## Results for crystals that contain nickel: Young's modulus, volume per atom and bulk modulus

This table collects the Young's modulus, volume per atom and bulk modulus of 6 crystals that contain nickel. Each value was calculated in UPET with PET-OMat-S.

```
crystal        structure  Young's modulus (GPa)  volume per atom (Å³)  bulk modulus (GPa)
Mn2Fe3Ni4Pt3          Pm                 316.86                11.826                 281
Fe2Ni4PdPt          Pmm2                 209.84                12.341                 129
Lu2Fe3NiB4C2        C222                 192.50                10.695                 180
Nb2CoNi2Si4         P3m1                 137.92                14.715                 155
Al2In7Ni6             R3                 126.83                17.256                 100
MgZr2In2CdNi4       Amm2                 100.33                17.184                 101
```

Of all entries, Al2In7Ni6 shows the largest volume per atom and Lu2Fe3NiB4C2 the smallest, with values of 17.256 Å³ and 10.695 Å³. A crystal with a higher bulk modulus usually has a smaller volume per atom, with some exceptions. One counterexample is Mn2Fe3Ni4Pt3, whose bulk modulus of 281 GPa is higher than that of Lu2Fe3NiB4C2 (180 GPa). Its volume per atom of 11.826 Å³ is nevertheless larger than the 10.695 Å³ found for Lu2Fe3NiB4C2.